Band gaps in a set of crystals of space group P2_1

For 7 crystals of space group P2_1, the band gaps were calculated with r2SCAN using VASP, and the results are given below. All structures used here had first been relaxed with LDA. The mean atomic mass was not calculated with the method above. It follows from the chemical formula.

| crystal | mean atomic mass (u) | band gap (eV) |
|---|---|---|
| Pt2SiGe | 123 | 0.0 |
| Hf2TeSO2 | 91 | 2.2 |
| ZrHfTeSO2 | 77 | 2.1 |
| Zr2TeSO2 | 62 | 1.8 |
| Ni2SiGe | 55 | 0.0 |
| Al2CoRu | 53 | 0.0 |
| Zn2SiGeN4 | 36 | 3.3 |

In this table, the mean atomic mass and the band gap show no clear relation. The 3 crystals that contain sulfur have a mean band gap of 2.0 eV, while the others have one of 0.8 eV.